Crystals that contain nitrogen: calculated minimum direct gaps

Using CP2K, we computed the minimum direct gaps of 16 crystals that contain nitrogen at the optB88-vdW level. The results are listed in the table. The geometries underlying these results were relaxed with PBEsol in a preceding step. The column for the mean atomic mass contains values derived from the chemical formulae, not from the calculations.

| crystal | minimum direct gap (eV) | mean atomic mass (u) |
|---|---|---|
| Sc3Al2GaN6 (P3m1) | 2.56 | 28.5 |
| YIn2N3 (P-3m1) | 1.01 | 60.1 |
| HfSi2N4 (Cc) | 2.12 | 41.5 |
| Al5InN6 (P31m) | 3.19 | 27.8 |
| YAl2N3 (P-3m1) | 1.48 | 30.8 |
| NaLi2Sc3N3Cl3 (Cm) | 3.56 | 26.7 |
| YAlGa2N4 (R3m) | 1.40 | 38.9 |
| Al2GaIn3N6 (P3m1) | 0.40 | 46.0 |
| MgMoN2 (P6_3/mmc) | 1.71 | 37.1 |
| Ga2InBN4 (Pm) | 1.33 | 40.1 |
| Al2In3BN6 (Cm) | 1.02 | 41.1 |
| ScGaN2 (R-3m) | 2.87 | 35.7 |
| Sn3N4 (P31c) | 0.57 | 58.9 |
| Sc3In5N8 (Cmm2) | 0.97 | 51.3 |
| Sc2GaIn2N5 (R3m) | 1.48 | 45.9 |
| GaAl3N4 (P-4m2) | 3.56 | 25.8 |

In general, the minimum direct gap decreases as the mean atomic mass increases, so that a higher mean atomic mass mostly goes with a smaller minimum direct gap. Comparing YIn2N3 and Al2GaIn3N6 shows a deviation from this behaviour, since YIn2N3 combines a higher mean atomic mass (60.1 u against 46.0 u) with a minimum direct gap that is larger (1.01 eV against 0.40 eV). HfSi2N4 and YAlGa2N4 provide another counterexample, since HfSi2N4 combines the higher mean atomic mass of the two (41.5 u vs. 38.9 u) with a minimum direct gap that is larger than that of YAlGa2N4 (2.12 eV vs. 1.40 eV).